For 10 crystals of the CsCl type, the density, Fermi velocity and lattice parameter a were calculated with SCAN using GPAW 26.7.0, and the results are given in the table. It should be kept in mind that the mean atomic mass follows from the formula and is not a calculated result.

| crystal | density (g/cm³) | mean atomic mass (u) | mean Fermi velocity (×10⁵ m/s) | a (Å) |
|---|---|---|---|---|
| CaCd | 4.656 | 76.24 | 8.18 | 3.79 |
| ScCd | 6.085 | 78.68 | 4.69 | 3.50 |
| MgAg | 6.211 | 66.09 | 13.35 | 3.28 |
| AlAg | 7.002 | 67.43 | 8.63 | 3.17 |
| ZnAu | 14.176 | 131.18 | 15.40 | 3.13 |
| TiRh | 8.516 | 75.39 | 3.61 | 3.09 |
| LiAu | 11.628 | 101.95 | 11.81 | 3.08 |
| AlRu | 8.098 | 64.03 | 5.90 | 2.97 |
| GaCo | 9.343 | 64.33 | 2.58 | 2.84 |
| FeCo | 8.345 | 57.39 | 6.02 | 2.84 |

In most cases, the lattice parameter a is smaller where the density is higher. The tendency does not hold for ZnAu and FeCo. With a density of 14.176 g/cm³, ZnAu exceeds FeCo (8.345 g/cm³), but its lattice parameter a, 3.13 Å, is larger than that of FeCo, 2.84 Å.